This file covers 11 crystals that contain oxygen. Their density and volume per atom are results of calculations with PBEsol in the unnamed plane-wave code, not measured values. Unlike the other columns, the mean atomic mass is obtained from the formula alone.

```
crystal           density (g/cm³)  volume per atom (Å³)  mean atomic mass (u)
C2O (Pn-3m)                   2.5                   8.7                 13.34
CO2 (I-42d)                   3.2                   7.6                 14.67
TiO (P-62m)                   5.3                  10.1                 31.93
Zr3SiO8 (P-43m)               5.7                  10.5                 35.81
WOF4 (I4)                     4.5                  17.1                 45.97
CaCdO2 (P4mm)                 5.8                  13.2                 46.12
GeSn3O8 (Immm)                6.7                  11.5                 46.40
CeO2 (fluorite)               7.3                  13.1                 57.37
CeO2 (CdI2 type)              6.0                  15.9                 57.37
SnO (P2_1)                    6.1                  18.4                 67.35
SnO (Pmn2_1)                  6.1                  18.4                 67.35
```

WOF4 and GeSn3O8 differ little in the mean atomic mass, at 45.97 u and 46.40 u, but their volume per atom, 17.1 Å³ and 11.5 Å³, is distinctly different. Across the table, the volume per atom mostly rises with the mean atomic mass, though not in every case. The tendency does not hold for CeO2 (fluorite) and WOF4. Although the mean atomic mass of CeO2 (fluorite) is higher (57.37 u compared with 45.97 u), its volume per atom, 13.1 Å³, is smaller than that of WOF4, 17.1 Å³. Averaged over the 3 crystals that contain tin, the volume per atom is 16.1 Å³, while the remaining crystals average 12.0 Å³.